For 11 films with (001) faces that contain oxygen we computed the surface energy, mean nearest-neighbour distance and ionisation energy with r2SCAN in the unnamed code, and the results are collected in the table.

```
crystal       crystal structure    film  surface energy (J/m²)  mean nearest-neighbour distance (Å)  ionisation energy (eV)
Rh2WO6(001)            P4_2/mnm   4.5 Å                    2.1                                 1.90                     4.9
TiO2(001)                rutile   8.8 Å                    1.3                                 1.80                     6.6
HfGeO4(001)              I4_1/a  10.6 Å                    1.2                                 1.83                     7.9
LaYO3(001)                 C2/m   5.7 Å                    0.8                                 2.27                     5.1
MoPbO4(001)              I4_1/a   6.0 Å                    0.3                                 1.89                     7.4
Ba2HfO4(001)             I4/mmm  13.3 Å                    0.6                                 2.27                     3.8
HfO2(001)                P2_1/c   5.2 Å                    1.5                                 1.98                     7.4
AuO(001)                   C2/c   5.1 Å                    1.1                                 1.96                     6.3
SnO2(001)                  Pbcn   5.2 Å                    1.6                                 2.00                     7.6
Ag2SeO4(001)               Fddd  15.7 Å                    0.4                                 1.86                     6.5
CdO(001)              rock salt  14.1 Å                    0.8                                 2.35                     5.0
```

Knowing the ionisation energy of a crystal in this table tells you little about its surface energy. Among these crystals, MoPbO4(001) has the lowest surface energy, 0.3 J/m², while Rh2WO6(001) has the highest surface energy, 2.1 J/m².